**Table of surface energy and mean nearest-neighbour distance for films with (001) faces**

This table gives the surface energy and mean nearest-neighbour distance of 7 films with (001) faces, as obtained from WC calculations carried out in SIESTA 5.4.2.

| crystal | crystal structure | film | surface energy (J/m²) | mean nearest-neighbour distance (Å) |
|---|---|---|---|---|
| PbTe(001) | rock salt | 6.4 Å | 0.22 | 3.0274 |
| PbS(001) | rock salt | 9.0 Å | 0.35 | 2.8858 |
| SrSi2(001) | P4_332 | 8.1 Å | 0.99 | 2.6408 |
| PdSi(001) | Pnma | 9.3 Å | 1.88 | 2.4292 |
| NiCu(001) | P4/nmm | 14.1 Å | 2.20 | 2.4496 |
| Co2SiGe(001) | P2_1 | 9.0 Å | 2.24 | 2.2826 |
| W3Mo2Si10(001) | Fmmm | 11.3 Å | 2.46 | 2.5463 |

Looking down the table, one sees that the surface energy mostly runs opposite to the mean nearest-neighbour distance: crystals with a larger mean nearest-neighbour distance usually have a lower surface energy. A comparison of W3Mo2Si10(001) with PdSi(001) runs against this tendency: W3Mo2Si10(001) has a larger mean nearest-neighbour distance (2.5463 Å against 2.4292 Å), and yet its surface energy, 2.46 J/m², is higher than the 1.88 J/m² of PdSi(001).

For the 4 crystals that contain silicon, the mean surface energy comes to 1.89 J/m². The other crystals give a mean of 0.92 J/m². The surface energy ranges from 0.22 J/m² for PbTe(001) to 2.46 J/m² for W3Mo2Si10(001).